The values in the following table, the density, Poisson's ratio, Young's modulus and volume per atom of 8 crystals of space group F-43m, were obtained from SevenNet-l3i5 calculations in SevenNet.

| crystal | density (g/cm³) | Poisson's ratio | Young's modulus (GPa) | volume per atom (Å³) |
|---|---|---|---|---|
| Al6GaBP8 | 2.646 | 0.286 | 122.00 | 19.2 |
| CsKSiF6 | 3.134 | 0.357 | 13.26 | 18.5 |
| ZnIn4CdO8 | 6.524 | 0.338 | 133.26 | 13.9 |
| CdFe5O8 | 5.164 | 0.373 | 111.79 | 11.9 |
| NaLiTi4O8 | 3.649 | 0.340 | 121.86 | 11.4 |
| Mg4SnPbO8 | 5.427 | 0.318 | 132.74 | 12.0 |
| TiSiO4 | 1.845 | 0.393 | 67.59 | 21.0 |
| Fe2RuSn | 9.431 | 0.463 | 40.21 | 14.6 |

The Poisson's ratio and the Young's modulus largely run against each other: a higher Poisson's ratio usually comes with a lower Young's modulus. Not every pair fits, however. Compared with Al6GaBP8, ZnIn4CdO8 has the higher Poisson's ratio, 0.338 against 0.286, and still its Young's modulus of 133.26 GPa is higher than the 122.00 GPa of Al6GaBP8. The highest Young's modulus belongs to ZnIn4CdO8 (133.26 GPa) and the lowest to CsKSiF6 (13.26 GPa).